**Table of elastic constant C44, mean nearest-neighbour distance, Young's modulus and Poisson's ratio for crystals that contain tantalum**

The table below lists the elastic constant C44, mean nearest-neighbour distance, Young's modulus and Poisson's ratio of 13 crystals that contain tantalum, all calculated with MACE-MPA-0 in MACE.

```
crystal	structure	C44 (GPa)	mean nearest-neighbour distance (Å)	Young's modulus (GPa)	Poisson's ratio
TiTaAl3Co3	R-3m	52	2.65	163.9	0.30
HfTiTa2Si4	R3m	121	2.55	175.3	0.26
TaCuO3	R-3c	81	2.02	193.2	0.34
TaNb5C6	P-6	79	2.16	218.3	0.36
TiTa2Co9	R3m	78	2.50	247.4	0.31
TaSiSb	P4/nmm	112	2.69	251.0	0.26
Li2TaPO6	R3	136	1.81	288.3	0.19
Ta6As5P	P-62m	160	2.58	301.1	0.27
TaCrN	P4/nmm	108	2.07	318.9	0.30
ZrTaN2	P-3m1	97	2.24	320.4	0.32
ZrTaNb2N4	P3m1	157	2.22	435.3	0.28
TaV4C5	I4/mmm	149	2.05	485.0	0.25
Ti4TaC5	I4/mmm	189	2.16	516.1	0.20
```

As for the Poisson's ratio, the two ends of the range are marked by TaNb5C6 with 0.36 and by Li2TaPO6 with 0.19. There is a general tendency in the table for the elastic constant C44 to decrease as the Poisson's ratio increases. Not every pair follows the trend. Compare TaCuO3 and TiTaAl3Co3: the Poisson's ratio is 0.34 for TaCuO3 and 0.30 for TiTaAl3Co3, while the elastic constant C44 is 81 GPa and 52 GPa, so here the elastic constant C44 is higher for the crystal whose Poisson's ratio is higher.